Change in volume per atom and density of states near the Fermi level for a set of point defects in crystals that contain platinum

This table holds calculated change in volume per atom and density of states near the Fermi level for 7 point defects in crystals that contain platinum. The method is PBE, the program SIESTA.

| crystal | crystal structure | defect | change in volume (%) | DOS within 0.4 eV of the Fermi level (states/eV per atom) |
|---|---|---|---|---|
| PdPt3Si4 | Pm | 16.7% Ni, +1% biaxial strain in the (010) plane | -1.9 | 0.27 |
| Pt2SiGe | Pm | 12.5% Al | 0.1 | 0.27 |
| NiPt4Si5 | P3m1 | 6.67% Al | 0.1 | 0.37 |
| PtIrSiGe | Pm | 25% Al | 0.7 | 0.25 |
| La2AuPt | Amm2 | 25% Sr | 0.8 | 0.74 |
| Cu3PtSn4 | P2/m | 8.33% Zn | 0.8 | 0.38 |
| Al4Ni3Pt | P4/mmm | 16.7% Ag | 4.5 | 0.38 |

Density of states near the Fermi level and change in volume per atom tend to rise together, with a higher density of states near the Fermi level mostly paired with a larger change in volume per atom. Compare PdPt3Si4 with 16.7% Ni with PtIrSiGe with 25% Al: density of states near the Fermi level 0.27 states/eV per atom against 0.25 states/eV per atom, change in volume per atom -1.9 % against 0.7 %. The density of states near the Fermi level of PdPt3Si4 with 16.7% Ni is higher, and still its change in volume per atom is smaller. The density of states near the Fermi level is highest for La2AuPt with 25% Sr and lowest for PtIrSiGe with 25% Al, at 0.74 states/eV per atom and 0.25 states/eV per atom. Averaged over the 4 crystals that contain silicon, the density of states near the Fermi level is 0.29 states/eV per atom, against 0.50 states/eV per atom for the others.